**Maximum zone-centre phonon frequency without LO shift, minimum optical phonon frequency and volume per atom for a set of crystals that contain aluminium**

The maximum zone-centre phonon frequency without LO shift, minimum optical phonon frequency and volume per atom of 10 crystals that contain aluminium are listed below. They were computed with the chgnet package, using CHGNet 0.3.0+D3(BJ). The mean atomic mass depends only on the formula, not on the calculations.

```
crystal           max. phonon at Γ, no LO shift (cm⁻¹)  mean atomic mass (u)  min. optical phonon at Γ (cm⁻¹)  volume per atom (Å³)
Al2GaN3 (P3m1)                                   718.0                    28                            124.7                 10.78
YAl2N3 (P3m1)                                    760.0                    31                             69.9                 12.84
Sc2AlN3 (P-3m1)                                  671.5                    26                            140.2                 10.15
Al4Te2SeS (P3m1)                                 419.5                    59                             12.8                 25.30
LiAlO2 (R-3m)                                    645.0                    16                            282.5                  8.03
Sc2AlN3 (Immm)                                   543.4                    26                            188.1                 10.16
AlInP2 (R3m)                                     302.7                    51                             61.5                 22.29
AlInAs2 (R3m)                                    236.8                    73                             31.4                 25.10
ScAl2N3 (P3m1)                                   750.0                    23                            108.8                 11.64
Al4SbAsP2 (Pmm2)                                 378.5                    46                             30.2                 22.35
```

At the top of the range in volume per atom stands Al4Te2SeS, with 25.30 Å³. At the bottom stands LiAlO2, with 8.03 Å³. In most cases, a larger volume per atom goes with a lower minimum optical phonon frequency. The tendency fails for Sc2AlN3 (Immm) and Sc2AlN3 (P-3m1). Of the two, Sc2AlN3 (Immm) has the larger volume per atom, with 10.16 Å³ against 10.15 Å³. But the minimum optical phonon frequency of Sc2AlN3 (Immm) is higher: 188.1 cm⁻¹ against 140.2 cm⁻¹. The mean volume per atom is 11.11 Å³ for the 5 crystals that contain nitrogen. It is 20.61 Å³ for the remaining crystals.